**Crystals that contain copper and their calculated Fermi velocity and electron–phonon coupling constant**

This table reports calculated Fermi velocity and electron–phonon coupling constant for 11 crystals that contain copper. The calculations used r2SCAN in the unnamed code. Unlike the other quantities, the mean atomic mass is obtained from the formula rather than from the calculations.

```
crystal     structure  mean Fermi velocity (×10⁵ m/s)  electron–phonon coupling λ  mean atomic mass (u)
AlCu2Ru         F-43m                             5.4                       0.161                    64
Al2NiCu       Heusler                            10.6                       0.236                    44
CuAu3            Cmmm                            11.4                       0.258                   164
Cu2Rh            Immm                             3.2                       0.273                    77
Cu3Rh            Cmmm                             4.1                       0.291                    73
CuAu3            Pmm2                            11.5                       0.308                   164
CuPt3      Cu3Au type                             4.2                       0.342                   162
Al2CuRh        P4/mmm                             7.4                       0.411                    55
CuW3       Cu3Au type                             6.7                       0.439                   154
Cu2Ru            Immm                             3.8                       0.466                    76
AlCuAg   half-Heusler                            11.9                       0.517                    66
```

- The electron–phonon coupling constant shows no systematic dependence on the Fermi velocity among these crystals.
- The lowest Fermi velocity in the table is that of Cu2Rh (3.2 ×10⁵ m/s), and the highest Fermi velocity is that of AlCuAg (11.9 ×10⁵ m/s).
- A mean Fermi velocity of 4.9 ×10⁵ m/s is found for the 3 crystals that contain rhodium, against 8.2 ×10⁵ m/s for the rest.